### How point defects in crystals that contain silicon compare in substitution energy and distance to the site's neighbours

What follows are the calculated substitution energy and distance to the site's neighbours of 11 point defects in crystals that contain silicon. The method was SevenNet-l3i5, and the program was SevenNet.

| crystal | crystal structure | defect | substitution energy (eV) | mean distance to neighbours (Å) |
|---|---|---|---|---|
| Si3C | R3m | P-doped, cell of 28 atoms | -0.30 | 1.83 |
| Si3N4 | Fd-3m | Ga-doped, cell of 28 atoms | 2.21 | 1.92 |
| Si3GeO8 | Cmmm | F-doped, cell of 24 atoms | 0.93 | 2.01 |
| SiGe | C2/m | B-doped, cell of 32 atoms | 0.52 | 2.05 |
| NiSi2 | fluorite | Co-doped, cell of 24 atoms | -0.51 | 2.32 |
| CoNiSi4 | R-3m | Mn-doped, cell of 24 atoms | -0.25 | 2.35 |
| CoSi2 | fluorite | Cr-doped, cell of 24 atoms | 1.41 | 2.36 |
| Ni2MoSi3 | R3m | Sb-doped, cell of 24 atoms | 0.96 | 2.46 |
| Si7Sn | I-42m | Sb-doped, cell of 32 atoms | 0.32 | 2.61 |
| Si3Ge7 | R3m | Sb-doped, cell of 30 atoms | 0.57 | 2.66 |
| Si2Sn | Cm | Sb-doped, cell of 36 atoms | 0.24 | 2.68 |

The distance to the site's neighbours spans a range from 1.83 Å for P-doped Si3C to 2.68 Å for Sb-doped Si2Sn. There is no clear link between the substitution energy and the distance to the site's neighbours in these crystals.

Each defect is neutral. Its energy counts atoms as exchanged with the pure elements.